The table lists band gap and mean nearest-neighbour distance for 11 crystals that contain potassium, all calculated with PBEsol in VASP.

```
crystal,band gap (eV),mean nearest-neighbour distance (Å)
K2NaN9 (C2/m),4.3,1.567
KNO2 (Cm),2.4,1.644
K3NaTe2O8 (P-3m1),2.5,2.043
RbKHgO2 (Cmcm),2.1,2.262
Cs3KAg4O4 (Imm2),1.5,2.309
K2Hg3Si2S8 (C2),1.6,2.327
K4Li4TeS3 (I4mm),2.8,2.765
K2Li2AsBr (R3m),0.3,2.874
K2LiTe3 (Cmcm),0.0,3.171
KNaAlIn (F-43m),0.0,3.210
K2InAs (P6_3/mmc),0.0,3.236
```

Of all entries, K2InAs comes out with the largest mean nearest-neighbour distance (3.236 Å) and K2NaN9 with the smallest mean nearest-neighbour distance (1.567 Å). As a rule, though with exceptions, the mean nearest-neighbour distance is smaller in crystals whose band gap is larger. Not every pair follows the tendency. The band gap of K4Li4TeS3 is larger than that of RbKHgO2 (2.8 eV versus 2.1 eV), while its mean nearest-neighbour distance of 2.765 Å is larger than the 2.262 Å of RbKHgO2.